**Computed mean nearest-neighbour distance and band gap, single layers**

Calculated values of mean nearest-neighbour distance and band gap follow for 13 single layers. Method: RPBE. Program: GPAW 26.7.0.

```
crystal  mean nearest-neighbour distance (Å)  band gap (eV)
Ga3P2N                                 2.039          0.761
ReMoTe4                                2.713          0.000
BP                                     1.867          0.950
TiTe2                                  2.802          0.000
GaClO                                  2.342          1.297
BAs                                    1.969          0.793
MoTe2                                  2.745          1.018
BSb                                    2.163          0.356
SbAsSe3                                2.774          0.597
WTe2                                   2.750          1.007
TiTeSe                                 2.671          0.269
BN                                     1.457          4.554
InTe                                   2.881          1.210
```

The band gap and the mean nearest-neighbour distance appear unrelated across this table.